Point defects in crystals that contain zinc: distance to the site's neighbours, maximum gap near the Fermi level and change in volume per atom

The table below lists the distance to the site's neighbours, maximum gap near the Fermi level and change in volume per atom of 13 point defects in crystals that contain zinc, calculated with PBE in the unnamed plane-wave code.

| crystal | crystal structure | defect | mean distance to neighbours (Å) | max. gap near the Fermi level (eV) | change in volume (%) |
|---|---|---|---|---|---|
| ZnSiN2 | Pna2_1 | Bi-doped, cell of 32 atoms | 2.187 | 1.214 | 5.44 |
| MgZnO2 | P-4m2 | Sn-doped, cell of 32 atoms | 2.236 | 1.358 | 3.35 |
| ZnIn2Se4 | I-4 | 25% Hf, −1% biaxial strain in the (001) plane | 2.551 | 1.154 | 2.83 |
| Zn3SeS2 | P3m1 | I-doped, cell of 48 atoms | 2.794 | 1.459 | 2.49 |
| ZnAl6SiN8 | Pm | O-doped, cell of 32 atoms | 2.004 | 3.174 | 1.16 |
| ZnCdSeS | Pmm2 | P-doped, cell of 32 atoms | 2.424 | 0.894 | 0.00 |
| ZnCdTe2 | R3m | 25% Al | 2.732 | 0.598 | −0.14 |
| MgZn4O5 | R3m | Al-doped, cell of 30 atoms | 1.816 | 0.750 | −0.15 |
| ZnO | wurtzite | 12.5% Mg | 1.986 | 1.027 | −0.15 |
| Zn3Hg2PbSe6 | Cm | 16.7% As | 2.505 | 0.583 | −0.36 |
| Zn2In2CdO6 | R3m | Al-doped, cell of 44 atoms | 1.832 | 0.474 | −0.70 |
| Zn2CdTe3 | P3m1 | Cu-doped, cell of 24 atoms | 2.615 | 0.698 | −1.42 |
| ZnHg2Te3 | C2 | Li-doped, cell of 24 atoms | 2.770 | 0.576 | −3.97 |

On the whole, the change in volume per atom is larger where the maximum gap near the Fermi level is larger, though the tendency is not strict. Comparing O-doped ZnAl6SiN8 with Bi-doped ZnSiN2 gives a counterexample. The maximum gap near the Fermi level is larger for O-doped ZnAl6SiN8 (3.174 eV against 1.214 eV), while the change in volume per atom is smaller (1.16 % against 5.44 %). Of the crystals in the table, 3 contain tellurium. Their mean change in volume per atom is −1.84 %, while that of the other crystals is 1.39 %. Of the crystals in the table, Bi-doped ZnSiN2 has the largest change in volume per atom (5.44 %) and Li-doped ZnHg2Te3 the smallest (−3.97 %).